## Values of static permittivity, refractive index and band gap in crystals that contain sodium

What follows is a table of static permittivity, refractive index and band gap for 6 crystals that contain sodium, computed with PBEsol in VASP.

```
crystal  structure  static relative permittivity  long-wavelength refractive index  band gap (eV)
NaAsSe2        R3m                         59.02                              3.80           0.48
NaAgBr2       R-3m                          9.29                              2.04           1.99
NaLiH2      P4/mmm                         74.31                              1.91           3.50
KNa3O2       Pn-3m                         10.97                              1.83           1.51
NaBr     CsCl type                         17.12                              1.80           2.92
NaLiO         Pnma                         11.32                              1.73           3.62
```

The band gap is largest for NaLiO (3.62 eV) and smallest for NaAsSe2 (0.48 eV). The band gap and the refractive index mostly move in opposite directions here, with a larger band gap usually meaning a lower refractive index. An example that does not fit is NaAgBr2, whose band gap of 1.99 eV is larger than the 1.51 eV of KNa3O2, while its refractive index, at 2.04, is higher than the 1.83 of KNa3O2.